## Results for films with (001) faces: work function and mean nearest-neighbour distance

For 9 films with (001) faces, the work function and mean nearest-neighbour distance were calculated with r2SCAN in VASP and are given below.

| crystal | crystal structure | film | work function (eV) | mean nearest-neighbour distance (Å) |
|---|---|---|---|---|
| Pd(001) | Fd-3m | 6.6 Å | 4.9 | 2.6195 |
| La(001) | fcc | 10.3 Å | 2.7 | 3.6402 |
| LaC2(001) | I4/mmm | 13.1 Å | 3.8 | 1.7137 |
| In(001) | I4/mmm | 15.7 Å | 4.0 | 3.2824 |
| HoBi(001) | rock salt | 6.3 Å | 4.7 | 3.1877 |
| Zr2N(001) | rutile | 8.2 Å | 3.0 | 2.1708 |
| Cu6Ag(001) | C2/m | 11.5 Å | 4.2 | 2.4959 |
| Nb3CN2(001) | Immm | 9.4 Å | 3.3 | 2.1240 |
| ZrTiSi4(001) | P2/c | 4.3 Å | 3.6 | 2.4598 |

Sorting by work function leaves the mean nearest-neighbour distance without a recognizable pattern.